# Results on maximum gap near the Fermi level, distance to the site's neighbours and change in volume per atom for point defects in crystals that contain scandium

For 11 point defects in crystals that contain scandium, the maximum gap near the Fermi level, distance to the site's neighbours and change in volume per atom have been calculated with PBEsol, using the unnamed plane-wave code. The results are collected in the table below.

\begin{tabular}{lrrrrr}
\hline
crystal & crystal structure & defect & max. gap near the Fermi level (eV) & mean distance to neighbours (Å) & change in volume (\%) \\
\hline
ScFeBi2O6 & R3 & 4.17\% Cl & 0.8 & 2.86 & 10.848 \\
Sc4InN5 & C2/m & C-doped, cell of 30 atoms & 0.4 & 2.27 & 0.743 \\
Sc5InN6 & C2/m & S-doped, cell of 24 atoms & 0.6 & 2.43 & 4.128 \\
ScNbO4 & P2/c & Y-doped, cell of 24 atoms & 3.6 & 2.24 & 2.148 \\
SrSc2O4 & Cmcm & K-doped, cell of 42 atoms & 2.8 & 2.60 & 0.375 \\
ScInN2 & P3m1 & 16.7\% Ti & 1.5 & 1.93 & -2.757 \\
YScInN3 & P3m1 & Ba-doped, cell of 36 atoms & 0.9 & 2.56 & 2.495 \\
YScGaN3 & P3m1 & 16.7\% Ge & 0.6 & 2.13 & -0.433 \\
ScNiSb & half-Heusler & Co-doped, cell of 48 atoms & 0.3 & 2.59 & -0.006 \\
ScPdSb & half-Heusler & Sr-doped, cell of 24 atoms & 0.4 & 2.87 & 2.957 \\
ScAlN2 & Cm & Si-doped, cell of 36 atoms & 0.8 & 2.00 & -0.700 \\
\hline
\end{tabular}

At the upper end of the range, ScFeBi2O6 with 4.17% Cl reaches a change in volume per atom of 10.848 %. At the lower end stands ScInN2 with 16.7% Ti, with -2.757 %. In general, the larger the distance to the site's neighbours, the larger the change in volume per atom, with some exceptions. K-doped SrSc2O4 and S-doped Sc5InN6 form an exception: the larger distance to the site's neighbours belongs to K-doped SrSc2O4 (2.60 Å, compared with 2.43 Å), whereas its change in volume per atom (0.375 %) is smaller than that of S-doped Sc5InN6 (4.128 %). A distinction can be drawn between the 3 crystals that contain oxygen, with a mean change in volume per atom of 4.457 %, and the rest, with 0.803 %. For ScFeBi2O6 with 4.17% Cl and Sr-doped ScPdSb, the distances to the site's neighbours agree closely, at 2.86 Å and 2.87 Å, whereas the changes in volume per atom, 10.848 % and 2.957 %, are clearly distinct.